## Crystals of space group Cmmm and their degree of spin polarisation near the Fermi level, density of states near the Fermi level and net spin moment per atom

The following table gathers calculated degree of spin polarisation near the Fermi level, density of states near the Fermi level and net spin moment per atom for 7 crystals of space group Cmmm. The calculations were performed in SIESTA 5.4.2 at the WC level. Before these calculations, the structures were relaxed using PBEsol.

| crystal | degree of spin polarisation (%) | DOS within 0.2 eV of the Fermi level (states/eV per atom) | net moment per atom (μB) |
|---|---|---|---|
| HfVO4 | 100 | 0.6 | 0.17 |
| HfVS4 | 88 | 0.6 | 0.16 |
| HfVSe4 | 81 | 0.6 | 0.18 |
| Fe2Ni5Pt | 58 | 0.7 | 1.19 |
| Fe3Cu | 25 | 0.9 | 1.80 |
| MnFe7 | 47 | 1.0 | 1.98 |
| Co3Cu | 71 | 1.1 | 1.23 |

In most cases, the crystal with the higher density of states near the Fermi level of a given pair is also the one with the larger net spin moment per atom. Compare Co3Cu with Fe3Cu: the density of states near the Fermi level is higher for Co3Cu (1.1 states/eV per atom, against 0.9 states/eV per atom), whereas the net spin moment per atom is smaller (1.23 μB, against 1.80 μB). Those crystals that contain vanadium, 3 in number, average 0.6 states/eV per atom in density of states near the Fermi level, whereas the rest average 0.9 states/eV per atom.